Below are the maximum atomic spin moment, mean nearest-neighbour distance and density of states near the Fermi level of 13 crystals of space group P-4m2. All values were calculated with PBE using VASP.

| crystal | max. spin moment of an atom (μB) | mean nearest-neighbour distance (Å) | DOS within 0.2 eV of the Fermi level (states/eV per atom) |
|---|---|---|---|
| TiAlP2 | 0.644 | 2.4023 | 0.77 |
| Hf2CoPt3Si4 | 0.654 | 2.4587 | 0.55 |
| Ti2Co3Rh3 | 0.702 | 2.5995 | 1.21 |
| Co2PCl | 0.886 | 2.2170 | 1.17 |
| Na2CoNiAs2 | 1.120 | 2.5893 | 0.67 |
| Fe3Co3Pt2 | 2.794 | 2.5978 | 0.98 |
| Mn2Co3Ni3 | 2.901 | 2.4835 | 1.39 |
| Fe2Co3Au3 | 2.976 | 2.6218 | 0.83 |
| CrFeNi3Pt3 | 3.068 | 2.6029 | 1.16 |
| Fe3Pd3Pt2 | 3.076 | 2.7069 | 0.89 |
| MnFeCo2Ni4 | 3.189 | 2.4936 | 0.94 |
| HoGa3Cd2Co | 3.580 | 2.7158 | 0.82 |
| Mn2Ni3Pd3 | 3.748 | 2.6159 | 0.87 |

At the top end of the maximum atomic spin moment column is Mn2Ni3Pd3 (3.748 μB), and at the bottom end is TiAlP2 (0.644 μB). As a rough rule here, the larger the mean nearest-neighbour distance, the larger the maximum atomic spin moment. Compare Ti2Co3Rh3 with Mn2Co3Ni3. The mean nearest-neighbour distance is larger for Ti2Co3Rh3 (2.5995 Å against 2.4835 Å), but the maximum atomic spin moment of Ti2Co3Rh3 is smaller (0.702 μB against 2.901 μB). Compare Na2CoNiAs2 and Fe3Co3Pt2. Their mean nearest-neighbour distance values, 2.5893 Å and 2.5978 Å, are nearly equal, whereas their maximum atomic spin moment values, 1.120 μB and 2.794 μB, are clearly apart. The 3 crystals that contain manganese have a mean maximum atomic spin moment of 3.279 μB, compared with 1.950 μB for the rest.